## Crystals of space group I4/m compared by density and mean nearest-neighbour distance

None of the values in this table are measured. The density and mean nearest-neighbour distance of these 10 crystals of space group I4/m come from PBE calculations carried out in VASP 6.6.1. One column is not a result of the calculations at all: the mean atomic mass is given by the formula.

```
crystal,density (g/cm³),mean atomic mass (u),mean nearest-neighbour distance (Å)
Li4SnO4,3.394,23,1.975
Na4TaO4,3.959,37,2.103
Sr2ScNbO6,5.070,41,2.136
Nb4CN4,6.974,49,2.111
Sr2CuWO6,6.700,52,2.087
TaSn2SbO6,7.221,64,2.148
ZnCu4,8.561,64,2.575
Ba2CaWS6,4.535,69,2.582
Ta4C5,11.919,87,2.164
CrAu4,16.046,168,2.878
```

The density runs from 3.394 g/cm³ for Li4SnO4 up to 16.046 g/cm³ for CrAu4. On the whole, mean atomic mass and density move in the same direction here. Crystals with a higher mean atomic mass mostly show a higher density. Ba2CaWS6 and Nb4CN4 run against this: Ba2CaWS6 has the higher mean atomic mass (69 u against 49 u), yet its density is lower (4.535 g/cm³ against 6.974 g/cm³). For Ba2CaWS6 the atoms are heavier than for Nb4CN4, but they also take up more room, 25.30 Å³ per atom against 11.63 Å³. Because density is mean atomic mass over volume per atom, the larger volume explains why Ba2CaWS6 is the less dense of the two. Averaged over the 5 crystals that contain oxygen, the density is 5.269 g/cm³, compared with 9.607 g/cm³ for the remaining ones.